### Band gap and mean nearest-neighbour distance of sheets that contain bromine

For 8 sheets that contain bromine, the table gives band gap and mean nearest-neighbour distance as calculated with PBE in CP2K 2026.2.

| crystal | band gap (eV) | mean nearest-neighbour distance (Å) |
|---|---|---|
| GeIBr | 2.32 | 2.91 |
| Si4BrN4Cl3 | 2.64 | 2.01 |
| LaZrBr2 | 0.00 | 2.95 |
| Hf4BrN4Cl3 | 2.30 | 2.29 |
| PbIBr | 2.70 | 3.15 |
| SnIBr | 2.23 | 3.11 |
| TiNiBr2O2 | 0.24 | 2.16 |
| Sr3CaCd4Br16 | 3.19 | 2.87 |

The mean nearest-neighbour distance does not follow the band gap in any clear way here. The band gap ranges from 0.00 eV for LaZrBr2 to 3.19 eV for Sr3CaCd4Br16. GeIBr and Hf4BrN4Cl3 have nearly the same band gap, 2.32 eV and 2.30 eV, but clearly different mean nearest-neighbour distances, 2.91 Å and 2.29 Å.